Mean nearest-neighbour distance, formation energy, transverse speed of sound and shear modulus for a set of crystals of four elements

Below you will find 13 crystals of four elements with their mean nearest-neighbour distance, formation energy, transverse speed of sound and shear modulus, all of them computed with MACE-MPA-0 in MACE 0.3.16.

```
crystal      structure  mean nearest-neighbour distance (Å)  formation energy (eV/atom)  transverse speed of sound (km/s)  shear modulus (GPa)
AlGa4In3O12      P-3m1                               1.9984                      -1.994                              3.34                   68
LiMn2InTe4       I-42m                               2.7645                      -0.419                              1.51                   11
ZrFe6Si3Ge3       P3m1                               2.4514                      -0.354                              3.58                   91
Mg3Hf4SnO12       Im-3                               2.1111                      -3.114                              3.55                   95
Ca6Sb2AsN        Fm-3m                               2.6907                      -1.024                              2.75                   26
ScGa2InO6         Imm2                               2.0003                      -2.348                              3.58                   72
Mg2Al3GaO8        C2/m                               1.8676                      -2.874                              5.24                  108
ZnHg3Se2S2          Cm                               2.5147                      -0.303                              1.51                   16
MgAgAsS3            Cc                               2.3767                      -0.529                              1.94                   14
ZrHfVN3           Imm2                               2.0119                      -1.362                              3.72                  124
ZrHfCo4Ge4        Cmmm                               2.4322                      -0.452                              2.73                   68
Ag6SbPTe6          R3m                               2.7545                      -0.034                              0.99                    6
La8SeS7O4           P1                               2.6041                      -2.734                              2.42                   31
```

As a rule, a higher transverse speed of sound goes with a higher shear modulus in this table, with some exceptions. ScGa2InO6 and Mg3Hf4SnO12 go against this. The transverse speed of sound of ScGa2InO6 is higher (3.58 km/s against 3.55 km/s), but its shear modulus is lower than that of Mg3Hf4SnO12 (72 GPa against 95 GPa). The 3 crystals that contain gallium have a mean transverse speed of sound of 4.05 km/s, the others one of 2.47 km/s. Mg2Al3GaO8 has the highest transverse speed of sound in the table, 5.24 km/s, and Ag6SbPTe6 the lowest, 0.99 km/s.

Calculations of this kind don't show whether all of these crystals can be made, and some of them exist only on paper.